Calculated with r2SCAN in the unnamed plane-wave code, the distance to the site's neighbours and change in volume per atom of 11 point defects in crystals that contain aluminium are listed here.

| crystal | crystal structure | defect | mean distance to neighbours (Å) | change in volume (%) |
|---|---|---|---|---|
| Al4SnO8 | C2/m | Cl-doped, cell of 39 atoms | 2.431 | 4.1 |
| AlP | zinc blende | 12.5% Br | 2.979 | 4.0 |
| Al6C3N2 | R-3m | Sn-doped, cell of 44 atoms | 2.115 | 1.3 |
| Al2GaIn3Sb6 | P-4m2 | Sn-doped, cell of 24 atoms | 2.883 | 1.3 |
| AlGa3O6 | R3 | Ge-doped, cell of 40 atoms | 2.053 | 1.2 |
| AlIr | CsCl type | 12.5% Ge | 2.594 | 1.0 |
| Al3Ir | P6_3/mmc | 4.17% Ga | 2.759 | 0.1 |
| AlGa | Pm | Zn-doped, cell of 32 atoms | 2.850 | -0.2 |
| Al2PN | C222 | S-doped, +0.8% biaxial strain in the (110) plane, cell of 32 atoms | 2.344 | -0.4 |
| Al2SbAs | P3m1 | P-doped, cell of 36 atoms | 2.445 | -0.6 |
| AlAgSnTe4 | I-4 | Zn-doped, cell of 35 atoms | 2.657 | -1.1 |

The change in volume per atom is largest for Cl-doped Al4SnO8 and smallest for Zn-doped AlAgSnTe4. Knowing the change in volume per atom of a crystal here says little about its distance to the site's neighbours.